For 17 crystals of the CdI2 type, the density of states near the Fermi level and lattice parameter a were calculated with r2SCAN, using VASP 6.6.1, and are collected in the table.

| crystal | DOS within 0.2 eV of the Fermi level (states/eV per atom) | a (Å) |
|---|---|---|
| MnFe2 | 1.60 | 2.427 |
| MnCo2 | 1.49 | 2.418 |
| NiRu2 | 1.37 | 2.644 |
| CoNi2 | 1.01 | 2.454 |
| Co2Ni | 0.88 | 2.464 |
| NbRe2 | 0.78 | 2.797 |
| Ag2O | 0.59 | 3.181 |
| Co2Ag | 0.58 | 2.638 |
| TaMo2 | 0.49 | 4.499 |
| Al2Pb | 0.45 | 3.219 |
| NaGe2 | 0.42 | 4.013 |
| Al2Ga | 0.36 | 2.843 |
| In2Cu | 0.34 | 3.337 |
| Ti2O | 0.32 | 2.955 |
| Na2F | 0.14 | 3.350 |
| Ag2F | 0.11 | 2.996 |
| BaGe2 | 0.10 | 4.243 |

In general, the lattice parameter a is smaller where the density of states near the Fermi level is higher. Not all crystals follow this pattern. For TaMo2, the density of states near the Fermi level is 0.49 states/eV per atom and thus higher than the 0.11 states/eV per atom of Ag2F, while the lattice parameter a of TaMo2 (4.499 Å) is larger than that of Ag2F (2.996 Å). The largest lattice parameter a in the table is found for TaMo2 (4.499 Å), the smallest for MnCo2 (2.418 Å). Averaged over the 4 crystals that contain cobalt, the lattice parameter a is 2.494 Å. The remaining crystals average 3.270 Å.